Crystals of space group Pmm2 that contain phosphorus: lattice parameter a and band gap

Using MS2 in VASP, the lattice parameter a and band gap were calculated for 8 crystals of space group Pmm2 that contain phosphorus, and the results are tabulated below. Mean atomic masses are taken from the formulae, not from the calculations. These results say nothing about whether every crystal listed can be made, and some of them exist only on paper.

\begin{tabular}{lrrr}
\hline
crystal & a (Å) & mean atomic mass (u) & band gap (eV) \\
\hline
Al2B2PN3 & 2.819 & 18.6 & 0.000 \\
Al3InP3N & 3.765 & 37.8 & 1.267 \\
Al2InP3 & 3.954 & 43.6 & 1.746 \\
AlGaSbP & 4.072 & 62.4 & 0.500 \\
Al2In2PN3 & 3.416 & 44.6 & 0.000 \\
Al3InSbP3 & 4.058 & 51.3 & 1.180 \\
Al2Ga2PN3 & 3.313 & 33.3 & 0.000 \\
Al3InAsP3 & 3.970 & 45.5 & 1.684 \\
\hline
\end{tabular}

Of all the entries, AlGaSbP has the largest lattice parameter a, at 4.072 Å. The smallest lattice parameter a, 2.819 Å, is found for Al2B2PN3. Where the mean atomic mass is higher, the lattice parameter a is mostly larger too. For Al2In2PN3 and Al3InP3N the order is different: Al2In2PN3 has the higher mean atomic mass (44.6 u versus 37.8 u), while its lattice parameter a (3.416 Å) is smaller than that of Al3InP3N (3.765 Å).